**Computed minimum direct gaps for crystals that contain aluminium**

We calculated the minimum direct gaps of 14 crystals that contain aluminium with PBEsol, using VASP, and collected the results in the table. The structures themselves were relaxed with PBE, not with the method used for the values. The mean atomic mass is not a calculated result. It follows directly from the formula.

| crystal | minimum direct gap (eV) | mean atomic mass (u) |
|---|---|---|
| Al3Ga3Sb2As4 (Cm) | 0.405 | 69.44 |
| AlGa5As6 (P3m1) | 0.208 | 68.76 |
| LaAl2BiO6 (I-42m) | 2.462 | 49.78 |
| Al2SnPbO6 (R3) | 2.148 | 47.59 |
| LaAlO3 (I4/mcm) | 3.557 | 42.78 |
| LuYAl2O6 (P4/mmm) | 3.520 | 41.38 |
| Y3AlO6 (R3) | 4.582 | 38.97 |
| AlGa4N5 (I-4m2) | 1.894 | 37.59 |
| Ga3AlN4 (Cm) | 2.182 | 36.52 |
| SrAl2SnO6 (R3) | 2.114 | 35.63 |
| YSc2AlN4 (C2/m) | 1.152 | 32.73 |
| YSc2Al2GaN6 (C2) | 1.736 | 32.21 |
| KAlMo2O8 (P-3m1) | 3.977 | 32.16 |
| AlCuO2 (P6_3/mmc) | 2.436 | 30.63 |

There is no clear tendency between mean atomic mass and minimum direct gap among these crystals.